I used the unnamed code with r2SCAN+rVV10 to calculate the distance to the site's neighbours and maximum atomic spin moment for 14 point defects in crystals that contain vanadium. The table gives the values I obtained.

```json
[
  {"crystal": "V2O5", "crystal structure": "Pmmn", "defect": "As-doped, cell of 28 atoms", "mean distance to neighbours (Å)": 1.72, "max. spin moment of an atom (μB)": 0.96},
  {"crystal": "Sr3V2O8", "crystal structure": "R-3m", "defect": "Hf-doped, cell of 26 atoms", "mean distance to neighbours (Å)": 1.91, "max. spin moment of an atom (μB)": 0.25},
  {"crystal": "YVO4", "crystal structure": "I4_1/a", "defect": "Hf-doped, cell of 24 atoms", "mean distance to neighbours (Å)": 1.96, "max. spin moment of an atom (μB)": 0.20},
  {"crystal": "LaVO4", "crystal structure": "P2_1/c", "defect": "Hf-doped, cell of 24 atoms", "mean distance to neighbours (Å)": 1.97, "max. spin moment of an atom (μB)": 0.66},
  {"crystal": "NbVO5", "crystal structure": "Cm", "defect": "Hf-doped, cell of 28 atoms", "mean distance to neighbours (Å)": 2.05, "max. spin moment of an atom (μB)": 0.72},
  {"crystal": "Ta2VO6", "crystal structure": "P4_2/mnm", "defect": "Nb-doped, cell of 36 atoms", "mean distance to neighbours (Å)": 2.11, "max. spin moment of an atom (μB)": 2.20},
  {"crystal": "Ca2VO3", "crystal structure": "C2/m", "defect": "Cr-doped, cell of 48 atoms", "mean distance to neighbours (Å)": 2.22, "max. spin moment of an atom (μB)": 3.31},
  {"crystal": "Mg2VO3", "crystal structure": "Immm", "defect": "S-doped, cell of 36 atoms", "mean distance to neighbours (Å)": 2.30, "max. spin moment of an atom (μB)": 2.29},
  {"crystal": "VPt3S8", "crystal structure": "P-3m1", "defect": "Nb-doped, cell of 36 atoms", "mean distance to neighbours (Å)": 2.49, "max. spin moment of an atom (μB)": 1.33},
  {"crystal": "V2AuPdS4", "crystal structure": "P-3m1", "defect": "In-doped, cell of 32 atoms", "mean distance to neighbours (Å)": 2.51, "max. spin moment of an atom (μB)": 1.03},
  {"crystal": "VRu", "crystal structure": "CsCl type", "defect": "Mn-doped, cell of 32 atoms", "mean distance to neighbours (Å)": 2.63, "max. spin moment of an atom (μB)": 3.86},
  {"crystal": "V2Mo2Te7Se", "crystal structure": "P3m1", "defect": "16.7% Fe", "mean distance to neighbours (Å)": 2.64, "max. spin moment of an atom (μB)": 2.33},
  {"crystal": "VWTe2Se2", "crystal structure": "P-6m2", "defect": "Sb-doped, cell of 24 atoms", "mean distance to neighbours (Å)": 2.75, "max. spin moment of an atom (μB)": 1.11},
  {"crystal": "TaV2", "crystal structure": "cubic Laves", "defect": "Mn-doped, cell of 24 atoms", "mean distance to neighbours (Å)": 2.96, "max. spin moment of an atom (μB)": 3.32}
]
```

I found the largest distance to the site's neighbours for Mn-doped TaV2, at 2.96 Å, while the smallest belongs to As-doped V2O5, at 1.72 Å. In general I found that a larger maximum atomic spin moment goes together with a larger distance to the site's neighbours, but not in every case. An example that breaks the pattern is Cr-doped Ca2VO3 compared with Sb-doped VWTe2Se2. Its maximum atomic spin moment (3.31 μB) is larger than that of Sb-doped VWTe2Se2 (1.11 μB), and still its distance to the site's neighbours (2.22 Å) is smaller than the 2.75 Å of Sb-doped VWTe2Se2. Likewise, Nb-doped Ta2VO6 has a larger maximum atomic spin moment than In-doped V2AuPdS4 (2.20 μB and 1.03 μB), while the distance to the site's neighbours I calculated for Nb-doped Ta2VO6, 2.11 Å, is smaller than the 2.51 Å I got for In-doped V2AuPdS4.